**Mean nearest-neighbour distance and surface energy of films that contain molybdenum**

This table holds mean nearest-neighbour distance and surface energy for 17 films that contain molybdenum. The values come from PET-OMat-S calculations run in UPET 0.3.1.

| crystal | crystal structure | film | mean nearest-neighbour distance (Å) | surface energy (J/m²) |
|---|---|---|---|---|
| MoB4(110) | Immm | 5.1 Å | 1.797 | 1.69 |
| MoCS(010) | Cmc2_1 | 15.1 Å | 1.873 | 0.45 |
| HfMoN2(11-20) | P-6m2 | 7.3 Å | 2.108 | 1.84 |
| TaMoN2(10-10) | P-3m1 | 4.9 Å | 2.115 | 1.73 |
| V2RuMo(110) | Heusler | 4.2 Å | 2.460 | 2.56 |
| MoSiGe(010) | P2_1/m | 6.8 Å | 2.512 | 1.84 |
| WMoSi4(100) | C2/m | 11.7 Å | 2.562 | 2.19 |
| Ni4WMo(100) | C2/m | 3.8 Å | 2.563 | 2.52 |
| IrMo(110) | Pmma | 4.7 Å | 2.577 | 2.91 |
| WMo(010) | Cmmm | 4.5 Å | 2.582 | 2.84 |
| Mo3Si4Ge2(001) | C2/m | 12.4 Å | 2.588 | 1.65 |
| Ta2CoMo(110) | Heusler | 8.8 Å | 2.624 | 2.33 |
| TaWMo3(010) | Cm | 6.7 Å | 2.670 | 2.89 |
| TiMo(110) | CsCl type | 6.6 Å | 2.675 | 1.93 |
| W4Mo(100) | C2/m | 19.3 Å | 2.680 | 3.43 |
| ReMo2(001) | Fmmm | 19.9 Å | 2.685 | 2.81 |
| TaMo(100) | Cmmm | 9.6 Å | 2.697 | 3.04 |

Crystals with a larger mean nearest-neighbour distance mostly have a higher surface energy as well. Mo3Si4Ge2(001) and V2RuMo(110) go against this. The mean nearest-neighbour distance is 2.588 Å for Mo3Si4Ge2(001) and 2.460 Å for V2RuMo(110), while the surface energy is 1.65 J/m² for Mo3Si4Ge2(001) and 2.56 J/m² for V2RuMo(110), so Mo3Si4Ge2(001) has the lower surface energy despite its larger mean nearest-neighbour distance. The mean nearest-neighbour distance hardly differs between TiMo(110) and W4Mo(100), at 2.675 Å and 2.680 Å, while the surface energy is 1.93 J/m² for TiMo(110) and 3.43 J/m² for W4Mo(100).